Values of minimum direct gaps for 6 crystals of space group R3 that contain oxygen are given below. They were computed with Quantum ESPRESSO 7.5 using rev-vdW-DF2. The mean atomic mass listed for each crystal follows directly from its formula.

```
crystal    mean atomic mass (u)  minimum direct gap (eV)
MgSi2GeO6                  24.9                      3.4
Si3SnO6                    29.9                      1.9
Ge3SnO6                    43.3                      3.2
MgHf2GeO6                  55.0                      3.1
NbSn2BiO6                  63.5                      2.5
SnPb3O6                    83.6                      1.8
```

Of all entries, MgSi2GeO6 has the largest minimum direct gap, at 3.4 eV, and SnPb3O6 the smallest, at 1.8 eV. A higher mean atomic mass mostly goes with a smaller minimum direct gap.

The tendency does not hold for MgHf2GeO6 compared with Si3SnO6. Although MgHf2GeO6 has the higher mean atomic mass (55.0 u, against 29.9 u for Si3SnO6), its minimum direct gap of 3.1 eV is larger than the 1.9 eV of Si3SnO6. For the 3 entries that contain germanium, the mean minimum direct gap is 3.2 eV. It is 2.1 eV for all other entries.